# Mean nearest-neighbour distance and density of states near the Fermi level of films that contain bismuth

We used VASP with PBE to calculate the mean nearest-neighbour distance and density of states near the Fermi level of 15 films that contain bismuth. The table shows the values.

| crystal | crystal structure | film | mean nearest-neighbour distance (Å) | DOS within 0.2 eV of the Fermi level (states/eV per atom) |
|---|---|---|---|---|
| AlNiPdBi(100) | Pmn2_1 | 4.2 Å | 2.47 | 0.53 |
| Ni3Bi4(001) | C2/m | 11.1 Å | 2.60 | 0.57 |
| LuScBiSb(11-20) | – | 9 Å, Bi at the surface | 2.93 | 0.30 |
| AlWBi(100) | I4mm | 7.0 Å | 2.62 | 0.66 |
| PdBi(11-20) | NiAs type | 13.0 Å | 2.82 | 0.57 |
| In2Au3Bi(010) | C2/m | 10.8 Å | 2.89 | 0.37 |
| MgZr2TiBi2(100) | Immm | 4.2 Å | 2.96 | 1.22 |
| GeBi2Te2S2(10-11) | R-3m | 3.5 Å | 2.66 | 0.31 |
| PtBi2(001) | Pa-3 | 10.3 Å | 2.76 | 0.45 |
| InAu2BiSb2(11-20) | R3m | 9.3 Å | 2.79 | 0.40 |
| PbBi2Sb(11-20) | – | 9 Å, Pb at the surface | 3.05 | 0.63 |
| LaBi3(111) | Cu3Au type | 5.8 Å | 3.40 | 0.90 |
| Mn3Bi2P(10-10) | – | 11 Å, P at the surface | 2.71 | 0.50 |
| Pd2BiSb(11-20) | P-6m2 | 8.4 Å | 2.72 | 0.49 |
| Ni3Bi2As4(111) | – | 10 Å, Bi at the surface | 2.55 | 0.66 |

The mean nearest-neighbour distance ranges from 2.47 Å for AlNiPdBi(100) to 3.40 Å for LaBi3(111). No clear relation between the density of states near the Fermi level and the mean nearest-neighbour distance is apparent in these data.